Elastic constant C33 and shear modulus of crystals of space group I4mm that contain oxygen

The elastic constant C33 and shear modulus of 8 crystals of space group I4mm that contain oxygen are shown below. They were computed with MACE at the MACE-MPA-0 level.

| crystal | C33 (GPa) | shear modulus (GPa) |
|---|---|---|
| Li2TlCuO2 | 70 | 13 |
| La3YCl4O4 | 57 | 18 |
| BaSr2CaSb2O | 50 | 22 |
| ZrNbPb2O6 | 115 | 28 |
| Ca4BiAsO | 83 | 32 |
| HfNbPb2O6 | 137 | 34 |
| Ba3TaRhO7 | 144 | 46 |
| SmCuBiO4 | 89 | 48 |

Crystals with a higher shear modulus mostly have a higher elastic constant C33 as well. BaSr2CaSb2O goes against this tendency when set beside Li2TlCuO2. Its shear modulus is higher (22 GPa against 13 GPa). Its elastic constant C33 is lower (50 GPa against 70 GPa). Of the crystals in the table, SmCuBiO4 has the highest shear modulus, at 48 GPa. Li2TlCuO2 has the lowest, at 13 GPa.